**Calculated Poisson's ratio and bulk modulus of crystals of space group P3m1**

For this exercise, the Poisson's ratio and bulk modulus of 13 crystals of space group P3m1 were calculated with PET-MAD-S 1.6, using UPET 0.3.1, and collected in the table below. The mean atomic mass needed no calculation of the kind described above, since it followed from the formula alone.

| crystal | Poisson's ratio | bulk modulus (GPa) | mean atomic mass (u) |
|---|---|---|---|
| AlGa2As2N | 0.295 | 90.22 | 55 |
| GaAlSb2 | 0.258 | 50.56 | 85 |
| InHgPt | 0.429 | 93.38 | 170 |
| Zn2Cd3HgTe6 | 0.350 | 40.40 | 120 |
| Cd8Te4SeS3 | 0.374 | 45.00 | 99 |
| Ti3Al2RuN2 | 0.204 | 143.02 | 41 |
| ZnHgTeSe | 0.318 | 47.10 | 118 |
| MgCu7Se2S6 | 0.394 | 82.66 | 51 |
| CdHgTeS | 0.372 | 46.20 | 118 |
| AlInSbP | 0.288 | 56.95 | 74 |
| CsRb2KZr2F12 | 0.287 | 27.76 | 42 |
| Cd3TeSeS | 0.349 | 46.16 | 96 |
| AlGa5As2N4 | 0.293 | 122.09 | 48 |

Of all entries, InHgPt had the highest Poisson's ratio (0.429) and Ti3Al2RuN2 the lowest Poisson's ratio (0.204). On the whole, the mean atomic mass was higher where the Poisson's ratio was higher.

This did not hold for MgCu7Se2S6 and ZnHgTeSe. Although the Poisson's ratio was higher for MgCu7Se2S6 (0.394) than for ZnHgTeSe (0.318), the mean atomic mass of MgCu7Se2S6 (51 u) was lower than that of ZnHgTeSe (118 u). For the 5 entries that contain aluminium, the mean Poisson's ratio came to 0.268, whereas the other entries gave 0.359. The calculations said nothing about whether every one of these crystals can be synthesised. Some are known only as predictions.